Crystals that contain palladium compared by transverse speed of sound, density, maximum zone-centre phonon frequency without LO shift and volume per atom

The table lists the transverse speed of sound, density, maximum zone-centre phonon frequency without LO shift and volume per atom of 18 crystals that contain palladium. All values were calculated with EAM in LAMMPS.

| crystal | structure | transverse speed of sound (km/s) | density (g/cm³) | max. phonon at Γ, no LO shift (cm⁻¹) | volume per atom (Å³) |
|---|---|---|---|---|---|
| Fe3PdPt3 | R3 | 1.88 | 15.585 | 232.62 | 13.1 |
| Fe7PdPt8 | Cmmm | 1.95 | 16.321 | 239.55 | 13.1 |
| NiAg2Pd | Pmmm | 1.99 | 10.449 | 209.57 | 15.1 |
| Pd3Pt | Cu3Au type | 2.03 | 14.598 | 210.71 | 14.6 |
| NiPdPt | P3m1 | 2.04 | 14.694 | 240.08 | 13.6 |
| Ni3Pd2 | C2/m | 2.10 | 10.155 | 258.40 | 12.7 |
| FeCoPdPt | Pmmm | 2.12 | 13.331 | 253.79 | 13.0 |
| FePd | WC type | 2.15 | 10.122 | 239.68 | 13.3 |
| FePd2Pt | Pmmm | 2.15 | 13.912 | 235.05 | 13.8 |
| FePd | P-3m1 | 2.17 | 10.038 | 250.79 | 13.4 |
| Fe3Ni2Pd | C2/m | 2.22 | 9.018 | 273.52 | 12.0 |
| Co2PdPt | C2/m | 2.23 | 13.383 | 262.38 | 13.0 |
| FePd | P4/mmm | 2.35 | 10.264 | 242.96 | 13.1 |
| Co3Pd | Pmmm | 2.40 | 9.594 | 284.41 | 12.3 |
| Ni3Pd | Imm2 | 2.40 | 9.668 | 289.57 | 12.1 |
| CoNi2Pd | Cmmm | 2.48 | 9.683 | 291.36 | 12.1 |
| Co2Ni4Pd | R-3m | 2.71 | 9.333 | 308.15 | 11.7 |
| Fe4Co3Pd | Cmmm | 2.71 | 8.940 | 294.63 | 11.8 |

In most cases, a higher maximum zone-centre phonon frequency without LO shift goes with a higher transverse speed of sound. Compare NiPdPt with FePd2Pt. The maximum zone-centre phonon frequency without LO shift of NiPdPt is higher, at 240.08 cm⁻¹ against 235.05 cm⁻¹. But its transverse speed of sound is lower, at 2.04 km/s against 2.15 km/s.